Distance to the site's neighbours and change in volume per atom of point defects in crystals that contain palladium

We report here the distance to the site's neighbours and change in volume per atom of 7 point defects in crystals that contain palladium, each calculated with MACE-MPA-0+D3(BJ) in MACE 0.3.16.

| crystal | crystal structure | defect | mean distance to neighbours (Å) | change in volume (%) |
|---|---|---|---|---|
| Na2PdC2 | P-3m1 | B-doped, cell of 30 atoms | 1.3846 | 1.2 |
| Pd3P2S8 | P-3m1 | As-doped, cell of 26 atoms | 2.2478 | 0.1 |
| PdP2 | C2/c | 12.5% Si | 2.2919 | 0.9 |
| K2PdBr4 | P4/mmm | Se-doped, cell of 28 atoms | 2.3757 | -1.1 |
| ScPdSb | Imm2 | Cu-doped, +0.75% biaxial strain in the (110) plane, cell of 24 atoms | 2.7043 | -0.5 |
| Y2NiPdBi2 | R3m | Cu-doped, cell of 24 atoms | 2.8425 | 0.4 |
| Cs4PdPtC4 | P-3m1 | 8.33% Ba | 3.7096 | -2.6 |

With few exceptions, the distance to the site's neighbours is smaller where the change in volume per atom is larger. One departure from this trend involves Cu-doped Y2NiPdBi2 and Se-doped K2PdBr4: although the change in volume per atom of Cu-doped Y2NiPdBi2 is larger (0.4 % versus -1.1 %), its distance to the site's neighbours, 2.8425 Å, is larger than that of Se-doped K2PdBr4, 2.3757 Å. Cs4PdPtC4 with 8.33% Ba shows the largest distance to the site's neighbours in the set, 3.7096 Å, and B-doped Na2PdC2 the smallest, 1.3846 Å.